# Computed maximum shift of a host atom and gap between filled and empty levels of point defects in crystals that contain selenium

Below are the maximum shift of a host atom and gap between filled and empty levels of 12 point defects in crystals that contain selenium. These were computed, not measured. We used PBE+D3(BJ) as run in GPAW.

| crystal | crystal structure | defect | max. shift of a host atom (Å) | gap between filled and empty levels (eV) |
|---|---|---|---|---|
| GeSeS | P3m1 | S-on-Se antisite (site 1 of 2), cell of 24 atoms | 0.03 | 0.000 |
| GaSe | P-6m2 | F interstitial, cell of 33 atoms | 0.04 | 0.000 |
| HfSeS | P2/m | Se-on-Hf antisite (next to 4 S and 2 Se), −3% biaxial strain in the (100) plane, cell of 24 atoms | 0.04 | 0.225 |
| W2Mo2SeS7 | Cm | S vacancy (site 4 of 7), cell of 23 atoms | 0.06 | 0.543 |
| WMoSe4 | P-6m2 | Mo vacancy, −1.2% biaxial strain in the (0001) plane, cell of 23 atoms | 0.08 | 0.000 |
| TiSnSe3S | P3m1 | H interstitial, cell of 25 atoms | 0.16 | 0.000 |
| Se | P3_221 | Li interstitial, cell of 28 atoms | 0.27 | 0.000 |
| Ga2TeSe | P6_3mc | Se vacancy, cell of 31 atoms | 0.53 | 0.134 |
| Mo4TeSeS6 | Cm | Mo vacancy (site 4 of 4), cell of 23 atoms | 0.56 | 0.000 |
| Ga2SeS | P3m1 | Ga-on-Se antisite (site 4 of 4), cell of 48 atoms | 0.66 | 0.000 |
| W2SeS3 | P3m1 | S interstitial, cell of 25 atoms | 0.99 | 0.287 |
| GaIn5Se5S | P3m1 | Se interstitial, cell of 37 atoms | 1.02 | 0.382 |

In these crystals, the gap between filled and empty levels did not follow the maximum shift of a host atom in any clear way. The Se interstitial in GaIn5Se5S had the largest maximum shift of a host atom in the table, 1.02 Å. The S-on-Se antisite in GeSeS had the smallest, 0.03 Å.